For 17 crystals that contain tin the table gives transverse speed of sound and mean nearest-neighbour distance. The numbers were calculated with PET-OMat-S, run in UPET. Calculations of this kind cannot show whether each of these crystals can be made, and some of them exist only on paper.

| crystal | structure | transverse speed of sound (km/s) | mean nearest-neighbour distance (Å) |
|---|---|---|---|
| NiPdSn2 | P-3m1 | 2.0 | 2.6472 |
| CoCuSn2 | P-3m1 | 2.1 | 2.5838 |
| Si14GeSn | Cm | 4.4 | 2.3801 |
| Si7Sn | P-43m | 4.1 | 2.4110 |
| Si8SnC3 | Cm | 3.6 | 2.0533 |
| Zn4SiGe2SnN8 | P1 | 3.9 | 1.8958 |
| Ni3Cu3Sn2 | Pmm2 | 2.2 | 2.5934 |
| FeRu5Sn6 | C2/m | 2.7 | 2.6780 |
| ZnSnAsP | Cc | 2.6 | 2.4621 |
| Si2Ge3Sn3 | P3m1 | 2.4 | 2.5590 |
| Si2GeSn3N8 | Pm | 3.2 | 1.8525 |
| Sn3N4 | P6_3/m | 2.3 | 2.0505 |
| SnPb3Se4 | Cmmm | 1.7 | 3.0725 |
| NiCu2Ag3Sn2 | Pmm2 | 1.6 | 2.7325 |
| Si11Sn | C222 | 2.9 | 2.4899 |
| SnTe | rock salt | 1.8 | 3.2024 |
| ZnSnN2 | P-4m2 | 3.3 | 2.0759 |

Looking at mean nearest-neighbour distance, the range runs from 1.8525 Å for Si2GeSn3N8 up to 3.2024 Å for SnTe. Mean nearest-neighbour distance and transverse speed of sound roughly move against each other: where the mean nearest-neighbour distance is larger, the transverse speed of sound is mostly lower. The trend fails for Si14GeSn and Si2GeSn3N8. Si14GeSn leads in mean nearest-neighbour distance, 2.3801 Å to 1.8525 Å, and yet its transverse speed of sound of 4.4 km/s is higher than the 3.2 km/s of Si2GeSn3N8. Si7Sn and Sn3N4 break the trend too: Si7Sn has the larger mean nearest-neighbour distance, 2.4110 Å against 2.0505 Å, yet its transverse speed of sound is higher, 4.1 km/s against 2.3 km/s.